Data on films with (100) faces: ionisation energy, minimum direct gap and electron affinity

The table below lists the ionisation energy, minimum direct gap and electron affinity of 10 films with (100) faces, calculated with rev-vdW-DF2 in VASP. Structural relaxation preceded the calculations and was done with PBEsol.

| crystal | crystal structure | film | ionisation energy (eV) | minimum direct gap (eV) | electron affinity (eV) |
|---|---|---|---|---|---|
| CsCuO(100) | Cmcm | 11.8 Å | 2.5 | 0.55 | 1.912 |
| NaMgAs(100) | P4/nmm | 10.9 Å | 4.4 | 0.79 | 3.660 |
| HfO2(100) | P4_2/nmc | 5.3 Å | 4.9 | 2.36 | 2.513 |
| LiSbTe2(100) | P-42_1m | 14.6 Å | 5.1 | 0.77 | 4.524 |
| In2TeS(100) | Pmn2_1 | 4.2 Å | 5.5 | 1.16 | 4.540 |
| TeSe5(100) | C2 | 10.5 Å | 5.9 | 0.88 | 5.123 |
| LiSiNO(100) | Pca2_1 | 5.2 Å | 6.1 | 3.39 | 2.663 |
| HfTiO4(100) | C2/m | 10.0 Å | 6.2 | 2.16 | 4.245 |
| Sr2TiSnO6(100) | I4/m | 11.2 Å | 6.5 | 2.63 | 3.885 |
| TiO2(100) | P2_1/c | 9.4 Å | 7.8 | 2.32 | 5.527 |

Of all entries, TiO2(100) has the highest ionisation energy (7.8 eV) and CsCuO(100) the lowest (2.5 eV). There is a tendency for the minimum direct gap to be larger where the ionisation energy is higher. For TeSe5(100) and HfO2(100), the tendency is reversed. Although TeSe5(100) has the higher ionisation energy (5.9 eV against 4.9 eV), its minimum direct gap of 0.88 eV is smaller than that of HfO2(100), 2.36 eV.